The table we put together listed the mean nearest-neighbour distance and surface energy of 11 films with (001) faces that contain oxygen, all calculated with SevenNet-l3i5+D3(BJ) in SevenNet.

| crystal | crystal structure | film | mean nearest-neighbour distance (Å) | surface energy (J/m²) |
|---|---|---|---|---|
| Ba2HfO4(001) | I4/mmm | 6.8 Å | 2.32 | 0.7 |
| LiErO2(001) | I4_1/amd | 7.8 Å | 2.21 | 1.1 |
| ZrO2(001) | rutile | 8.1 Å | 2.03 | 2.0 |
| ScTaO4(001) | P2/c | 10.3 Å | 1.94 | 1.6 |
| ZrTiO4(001) | C2/m | 7.2 Å | 1.94 | 1.5 |
| HfGeO4(001) | I4_1/a | 5.3 Å | 1.84 | 1.2 |
| SiO2(001) | rutile | 9.4 Å | 1.73 | 3.0 |
| SiGeO4(001) | P2_1/c | 4.7 Å | 1.66 | 1.2 |
| Ag2CO3(001) | P2_1/m | 14.8 Å | 1.59 | 0.6 |
| BeO(001) | P4_2/mnm | 9.4 Å | 1.58 | 2.1 |
| Li2CO3(001) | C2/c | 5.8 Å | 1.49 | 0.4 |

Here surface energy did not follow mean nearest-neighbour distance in either direction in any clear way.